Using VASP with PBEsol, we computed volumes per atom for 8 crystals of space group Pmmm. The values follow. The mean atomic mass is taken from the formula rather than computed.

| crystal | volume per atom (Å³) | mean atomic mass (u) |
|---|---|---|
| Pd3Pt3Si2 | 14.127 | 120.08 |
| VMoB4 | 8.183 | 31.69 |
| HfNbVIrO8 | 11.139 | 53.55 |
| FePt2Mo | 14.116 | 135.49 |
| MnFeNi2 | 10.831 | 57.04 |
| HfTiTa2Si4 | 15.490 | 87.57 |
| TiVGe2 | 14.724 | 61.02 |
| TaNb2WO8 | 11.500 | 56.55 |

With 15.490 Å³, HfTiTa2Si4 tops the table in volume per atom. At the bottom is VMoB4, with 8.183 Å³. Where the volume per atom is larger, the mean atomic mass is usually higher too. An exception: HfTiTa2Si4 has the larger volume per atom (15.490 Å³ against 14.116 Å³ for FePt2Mo) but a lower mean atomic mass (87.57 u against 135.49 u).